### Table of distance to the site's neighbours and change in volume per atom for point defects in crystals that contain oxygen

The distance to the site's neighbours and change in volume per atom in this table rest on calculations with SevenNet-0 in SevenNet and cover 17 point defects in crystals that contain oxygen.

| crystal | crystal structure | defect | mean distance to neighbours (Å) | change in volume (%) |
|---|---|---|---|---|
| ZrHfSi2O8 | I-4m2 | Ge-doped, cell of 48 atoms | 1.75 | 0.98 |
| CoPtO2 | R-3m | Al-doped, cell of 28 atoms | 1.85 | -0.78 |
| WMoO6 | P4mm | Nb-doped, cell of 32 atoms | 1.95 | 0.87 |
| AlCuO2 | P6_3/mmc | Mg-doped, −1% biaxial strain in the (0001) plane, cell of 32 atoms | 1.99 | 0.13 |
| Sc2ZnSnO6 | R3 | V-doped, cell of 40 atoms | 1.99 | -1.34 |
| LaCrO3 | R-3c | Co-doped, cell of 30 atoms | 2.02 | -0.16 |
| Li3ClO | Pm-3m | N-doped, cell of 40 atoms | 2.04 | 1.63 |
| ScFeBi2O6 | R3 | Ni-doped, cell of 40 atoms | 2.12 | 0.25 |
| RuWO4 | Cmmm | F-doped, −2% biaxial strain in the (010) plane, cell of 24 atoms | 2.12 | 0.01 |
| TiGeO4 | Cmmm | 25% In | 2.15 | 4.98 |
| Na5ReO6 | C2/m | 20% Mg | 2.15 | -5.93 |
| Y2BiO2 | I4/mmm | N-doped, −0.75% biaxial strain in the (001) plane, cell of 25 atoms | 2.17 | 1.36 |
| InGaZnO4 | R3m | H-doped, cell of 28 atoms | 2.17 | 0.41 |
| Mg3ZnO4 | R-3m | F-doped, cell of 32 atoms | 2.28 | 2.00 |
| ZnO | rock salt | F-doped, cell of 32 atoms | 2.30 | 2.13 |
| ZrTiO4 | Pmc2_1 | 6.25% P | 2.51 | -4.21 |
| KPd2O3 | R-3m | Ba-doped, cell of 48 atoms | 2.71 | -0.06 |

The table places TiGeO4 with 25% In at the top in change in volume per atom with 4.98 % and Na5ReO6 with 20% Mg at the bottom with -5.93 %. The table reveals no clear link between the distance to the site's neighbours and the change in volume per atom. With distances to the site's neighbours of 2.12 Å and 2.15 Å, F-doped RuWO4 and TiGeO4 with 25% In are close in distance to the site's neighbours. Their changes in volume per atom, 0.01 % and 4.98 %, are not.